The following table gives the ionisation energy, band gap and electron affinity for 18 films with (100) faces. Every entry is the result of a PBE0@PBE calculation performed with GPAW. The geometries come from an earlier relaxation with PBE.

| crystal | crystal structure | film | ionisation energy (eV) | band gap (eV) | electron affinity (eV) |
|---|---|---|---|---|---|
| AlGa4P5(100) | Imm2 | 5.8 Å | 6.269 | 1.80 | 4.47 |
| Al3Ga2As5(100) | Imm2 | 6.1 Å | 5.978 | 1.54 | 4.43 |
| Ga3As2P(100) | Imm2 | 6.0 Å | 5.899 | 1.72 | 4.18 |
| LaNbSi2O8(100) | I-4m2 | 3.5 Å | 8.299 | 4.16 | 4.14 |
| AlIn2As3(100) | I-4m2 | 6.4 Å | 5.728 | 1.64 | 4.09 |
| NbSi2BiO8(100) | I-4m2 | 3.4 Å | 7.843 | 3.80 | 4.04 |
| AlPO4(100) | I-4 | 10.2 Å | 10.152 | 6.42 | 3.74 |
| AlNO4(100) | I-4 | 4.6 Å | 9.413 | 5.77 | 3.64 |
| SiO2(100) | P4_2/mnm | 6.4 Å | 10.490 | 7.23 | 3.26 |
| AlGa2P3(100) | Cmc2_1 | 11.6 Å | 6.327 | 3.08 | 3.25 |
| CdSn2O3(100) | C2/m | 4.6 Å | 5.357 | 2.44 | 2.92 |
| SiGe5(100) | I-4m2 | 6.1 Å, H-capped | 5.367 | 2.62 | 2.75 |
| YTeF(100) | P4/nmm | 10.1 Å | 5.111 | 2.45 | 2.66 |
| Ba4In2Te2S5(100) | P4/mbm | 8.5 Å | 5.898 | 3.66 | 2.24 |
| SrZnPF(100) | P4/nmm | 8.1 Å | 4.771 | 2.73 | 2.04 |
| MgSiN2(100) | Pna2_1 | 5.3 Å | 6.118 | 4.23 | 1.89 |
| Li2CN2(100) | I4/mmm | 3.7 Å | 6.168 | 5.27 | 0.90 |
| BeO(100) | P4_2/mnm | 9.3 Å | 8.602 | 7.99 | 0.61 |

No crystal in the table exceeds BeO(100) in band gap (7.99 eV), and none falls below Al3Ga2As5(100) (1.54 eV). There is a tendency, though not a strict one, for the band gap to increase with the ionisation energy. I note an exception in Al3Ga2As5(100) and SrZnPF(100). Although Al3Ga2As5(100) has a higher ionisation energy (5.978 eV) than SrZnPF(100) (4.771 eV), its band gap of 1.54 eV is smaller than the 2.73 eV found for SrZnPF(100). Among the crystals that contain arsenic, of which there are 3, the band gap averages 1.63 eV, while among the rest it averages 4.24 eV. I find AlGa4P5(100) and Li2CN2(100) almost equal in ionisation energy (6.269 eV and 6.168 eV), yet far apart in band gap (1.80 eV and 5.27 eV).